# Table of crystals with the rutile structure that contain fluorine with Poisson's ratio and minimum direct gap

For 6 crystals with the rutile structure that contain fluorine I ran PBEsol calculations in Quantum ESPRESSO 7.5. The table gives the resulting Poisson's ratio and minimum direct gap.

```
crystal	Poisson's ratio	minimum direct gap (eV)
CaF2	0.35	6.83
MnF2	0.37	2.11
ZnF2	0.36	3.44
CdF2	0.39	2.70
MgF2	0.28	6.88
FeF2	0.36	0.18
```

Where the minimum direct gap is larger, the Poisson's ratio is mostly lower. One exception: CdF2 has a larger minimum direct gap than FeF2, 2.70 eV against 0.18 eV, but its Poisson's ratio is higher, 0.39 against 0.36. The Poisson's ratio ranges from 0.28 for MgF2 to 0.39 for CdF2.